The following table covers 11 crystals that contain antimony. The band gaps given there were calculated in VASP 6.6.1 with r2SCAN. Before these calculations, the structures were relaxed with PBE. The column for mean atomic mass requires no calculation, since it follows from the formula.

```
crystal      structure  mean atomic mass (u)  band gap (eV)
AlGaSbAs          Pmm2                    73          0.388
AlIn3Sb2P2        Amm2                    85          0.248
Pt6PbSb         P4/mmm                   187          0.000
TaPb2SbO6       P4/mmm                    81          0.000
BaMg2Sb2         P-3m1                    86          1.167
Bi3SbAsClO4         Cm                    92          1.215
B2SbP3            P3m1                    39          0.000
Fe2BiSbO6           Cm                    54          0.991
AlGa3Sb2As2         Cm                    79          0.000
Cs4Sb3AsP2          Cm                   103          0.668
Sb3As             R-3m                   110          0.000
```

The mean atomic mass does not follow the band gap in any clear way here.